### Calculated mean nearest-neighbour distance and density of crystals of space group I422 that contain rhodium

For this part of the work we calculated the mean nearest-neighbour distance and density of 6 crystals of space group I422 that contain rhodium, using PBEsol as implemented in VASP, and the results are collected in the table below. No calculation stands behind the mean atomic mass, which we obtained from the formula of each crystal.

\begin{tabular}{lrrr}
\hline
crystal & mean nearest-neighbour distance (Å) & density (g/cm³) & mean atomic mass (u) \\
\hline
Al4CuRh & 2.5392 & 5.1 & 45.73 \\
Cd4CuRh & 2.7116 & 9.2 & 102.68 \\
Cd4AuRh & 2.7846 & 10.5 & 124.92 \\
LiRhPb4 & 2.9031 & 11.6 & 156.44 \\
AuRhPb4 & 2.9541 & 13.4 & 188.11 \\
AuRhBi4 & 2.9752 & 13.0 & 189.30 \\
\hline
\end{tabular}

Sorting the crystals by mean nearest-neighbour distance gives exactly the same order as sorting them by mean atomic mass, with no exception. Of all the entries, AuRhBi4 shows the largest mean nearest-neighbour distance, namely 2.9752 Å, and Al4CuRh the smallest, namely 2.5392 Å.